Aluminium vacancies: outward shift of the neighbours and defect formation energy

What follows are the calculated outward shift of the neighbours and defect formation energy of 18 aluminium vacancies. The method was PET-OMAD-S, and the program was UPET.

\begin{tabular}{lrrrr}
\hline
crystal & crystal structure & defect & mean outward shift of neighbours (Å) & defect formation energy (eV) \\
\hline
InAlSb2 & P-4m2 & Al vacancy, cell of 31 atoms & -0.41 & 2.14 \\
GaAl3As4 & Cm & Al vacancy (site 3 of 3), cell of 31 atoms & -0.27 & 3.70 \\
Al2SbAs & R3m & Al vacancy (next to 3 As and 1 Sb), +1.5\% biaxial strain in the (0001) plane, cell of 51 atoms & -0.22 & 2.86 \\
ZrAl2 & P6\_3/mmc & Al vacancy (site 2 of 2), cell of 35 atoms & -0.14 & 1.84 \\
Hf4Al6AgAu & C2/m & Al vacancy (next to 2 Ag and 4 Al), cell of 35 atoms & -0.11 & 2.12 \\
ZnAl & R-3m & Al vacancy, cell of 49 atoms & -0.07 & 0.54 \\
Nb3Al5 & Pmmm & Al vacancy (site 2 of 4), cell of 31 atoms & -0.05 & 1.14 \\
Al5Mo & R-3c & Al vacancy (next to 9 Al and 3 Mo), cell of 47 atoms & -0.04 & 1.41 \\
TaNbAl6 & C2/m & Al vacancy (next to 8 Al, 3 Nb and 1 Ta), cell of 23 atoms & -0.04 & 2.13 \\
AlRu & R-3m & Al vacancy, +1\% biaxial strain in the (111) plane, cell of 31 atoms & -0.04 & 3.37 \\
Al5W & P6\_322 & Al vacancy (site 2 of 3), cell of 35 atoms & -0.03 & 1.59 \\
AlPtMo6 & Pm-3 & Al vacancy, cell of 31 atoms & -0.03 & 4.03 \\
Al2Cu & antifluorite & Al vacancy, cell of 47 atoms & -0.02 & 1.87 \\
AlRe2B2 & Cmmm & Al vacancy, cell of 24 atoms & -0.01 & 1.30 \\
TiAlCoRh & P4mm & Al vacancy, cell of 31 atoms & -0.01 & 2.31 \\
MgAlAu2 & P6\_3/mmc & Al vacancy, cell of 31 atoms & 0.01 & 1.49 \\
Ti3Al3Si2C4 & P3m1 & Al vacancy (site 2 of 3), cell of 47 atoms & 0.04 & 4.14 \\
ScAlN2 & C2/m & Al vacancy (site 2 of 2), cell of 23 atoms & 0.15 & 8.02 \\
\hline
\end{tabular}

Sorting the crystals by outward shift of the neighbours does not sort them by defect formation energy in any recognisable way.

Each defect is neutral. Its energy counts atoms as exchanged with the pure elements.